Values of electron affinity, minimum direct gap and ionisation energy for films with (11-20) faces

This table gives calculated electron affinity, minimum direct gap and ionisation energy for 9 films with (11-20) faces. The calculations used PBEsol and were run in Quantum ESPRESSO 7.5.

| crystal | crystal structure | film | electron affinity (eV) | minimum direct gap (eV) | ionisation energy (eV) |
|---|---|---|---|---|---|
| Y2O3(11-20) | P-3m1 | 7.3 Å | 1.581 | 2.93 | 4.395 |
| NaBiS2(11-20) | R-3m | 6.0 Å | 4.016 | 0.51 | 4.527 |
| Ga5Sb3As2(11-20) | R3m | 8.4 Å | 4.008 | 0.98 | 4.693 |
| AlAuO2(11-20) | R-3m | 5.8 Å | 4.009 | 0.75 | 4.764 |
| Cd2HgTe2Se(11-20) | P3m1 | 6.7 Å | 4.069 | 1.15 | 5.218 |
| Al2InP3(11-20) | P3m1 | 5.9 Å | 5.032 | 0.58 | 5.551 |
| ZnCdSe2(11-20) | R3m | 10.3 Å | 4.227 | 1.42 | 5.651 |
| Al2PN(11-20) | R3m | 3.5 Å | 3.285 | 2.80 | 5.926 |
| La2ZnNiO6(11-20) | R-3 | 5.5 Å | 5.717 | 0.35 | 6.031 |

Of the crystals listed, La2ZnNiO6(11-20) has the largest electron affinity, at 5.717 eV, and Y2O3(11-20) has the smallest, at 1.581 eV. There is a general tendency for the minimum direct gap to be smaller when the electron affinity is larger. The tendency does not hold for ZnCdSe2(11-20) and AlAuO2(11-20): ZnCdSe2(11-20) has the larger electron affinity of the two, 4.227 eV against 4.009 eV, but its minimum direct gap, 1.42 eV, is larger than that of AlAuO2(11-20), 0.75 eV.